To get a feel for how such data can be read, we start from a table of 18 crystals that contain germanium. Their formation energy, density and volume per atom were calculated with PBEsol in VASP 6.6.1. The mean atomic mass is listed only for comparison, since it can be found from the formula without any calculation.

| crystal | formation energy (eV/atom) | mean atomic mass (u) | density (g/cm³) | volume per atom (Å³) |
|---|---|---|---|---|
| HfPdGe (P4/nmm) | -0.364 | 119 | 11.2 | 17.591 |
| Pt2Ru2Si3Ge (Pm) | -0.649 | 94 | 10.9 | 14.321 |
| ScZr3Hf4Si4Ge4 (Cm) | -0.875 | 90 | 8.5 | 17.510 |
| Co2NiPtGe8 (C2/m) | -0.257 | 79 | 8.5 | 15.501 |
| W2Mo2Si7Ge (Pm) | -0.470 | 69 | 8.5 | 13.525 |
| Ti2Ta2Si3Ge (Pmmm) | -0.436 | 77 | 8.4 | 15.113 |
| SiGePb2O8 (I-4) | -1.537 | 54 | 8.1 | 11.002 |
| V3Ge (Pm-3n) | -0.387 | 56 | 7.2 | 13.036 |
| AlGePbH (P3m1) | 0.141 | 77 | 7.0 | 18.317 |
| ZnCdGeSnO6 (R3) | -1.566 | 47 | 6.7 | 11.447 |
| Ge4SnSe3S2 (R-3m) | -0.278 | 71 | 5.5 | 21.363 |
| ZrNbGe2O8 (I-4m2) | -2.331 | 38 | 5.5 | 11.527 |
| Ti3V3Si2Ge (P-6) | -0.623 | 47 | 5.5 | 14.294 |
| Ge4Sn (C2/m) | 0.029 | 82 | 5.4 | 25.000 |
| SrGeTeO6 (P312) | -1.933 | 43 | 5.2 | 13.537 |
| ZnCu2GeS4 (P1) | -0.480 | 49 | 4.5 | 18.217 |
| SiGe (Cc) | 0.010 | 50 | 3.9 | 21.273 |
| Si3GeO8 (P-4m2) | -2.543 | 24 | 2.2 | 17.994 |

There is a clear trend between the density and the mean atomic mass. On the whole, the crystals with a higher density also show a higher mean atomic mass. An exception can be found in SiGePb2O8 and Ge4Sn. With 8.1 g/cm³, SiGePb2O8 has a higher density than Ge4Sn with 5.4 g/cm³, yet its mean atomic mass (54 u) is lower than the mean atomic mass of Ge4Sn (82 u). Why is Ge4Sn less dense than SiGePb2O8 even though its atoms are heavier? Density is the mean atomic mass divided by the volume per atom, and each atom of Ge4Sn occupies 25.000 Å³, against 11.002 Å³ in SiGePb2O8. The larger volume per atom accounts for the lower density.